Density and volume per atom of selected crystals of space group Pm-3 that contain molybdenum

The table lists the density and volume per atom of 11 crystals of space group Pm-3 that contain molybdenum, calculated at the PET-OMat-S level with UPET 0.3.1.

```
crystal  density (g/cm³)  volume per atom (Å³)
TiAlMo6             8.62                 15.66
AlGaMo6             9.15                 15.25
Mo6SiGe             9.38                 14.97
CoNiMo6             9.93                 14.50
CoAgMo6            10.07                 15.31
NiRuMo6            10.21                 14.95
CoRhMo6            10.24                 14.94
AlPtMo6            10.66                 15.53
CoPtMo6            11.40                 15.11
CoIrMo6            11.43                 15.01
PtIrMo6            12.85                 15.55
```

The largest volume per atom in the table, 15.66 Å³, belongs to TiAlMo6, and the smallest, 14.50 Å³, to CoNiMo6. For the crystals listed, the density shows no evident dependence on the volume per atom. The density equals the mean atomic mass divided by the volume per atom. With the mass in u and the volume in Å³, multiplication by 1.6605 gives the density in g/cm³. With volume per atom values of 15.53 Å³ and 15.55 Å³, AlPtMo6 and PtIrMo6 are nearly matched, yet their density is 10.66 g/cm³ and 12.85 g/cm³, respectively. For the 3 entries that contain aluminium, the mean volume per atom amounts to 15.48 Å³, as against 15.04 Å³ for the rest.